Elastic constant C12 and lattice parameter a for a set of crystals of space group F-43m that contain oxygen

Below are 11 crystals of space group F-43m that contain oxygen with their elastic constant C12 and lattice parameter a, all calculated with MACE-MPA-0+D3(BJ) using MACE 0.3.16.

<table>
<tr><th>crystal</th><th>C12 (GPa)</th><th>a (Å)</th></tr>
<tr><td>MgAl4CdO8</td><td>159.96</td><td>8.2657</td></tr>
<tr><td>ZnAl4CdO8</td><td>159.10</td><td>8.2607</td></tr>
<tr><td>Zn4SiSnO8</td><td>149.29</td><td>8.4887</td></tr>
<tr><td>ZnGa4CdO8</td><td>142.67</td><td>8.5445</td></tr>
<tr><td>Mg4SiSnO8</td><td>121.63</td><td>8.3972</td></tr>
<tr><td>SiGeO4</td><td>115.45</td><td>7.7055</td></tr>
<tr><td>ZnIn4CdO8</td><td>114.34</td><td>9.1306</td></tr>
<tr><td>TiSiO4</td><td>95.70</td><td>7.9222</td></tr>
<tr><td>ZnSO4</td><td>63.34</td><td>7.8766</td></tr>
<tr><td>ZnWO4</td><td>57.80</td><td>8.6516</td></tr>
<tr><td>CaSO4</td><td>43.02</td><td>8.4822</td></tr>
</table>

The elastic constant C12 ranges from 43.02 GPa for CaSO4 to 159.96 GPa for MgAl4CdO8. Here the lattice parameter a does not follow the elastic constant C12 in any clear pattern.

Whether all these crystals can be made is not shown by such calculations, and some of them exist only on paper.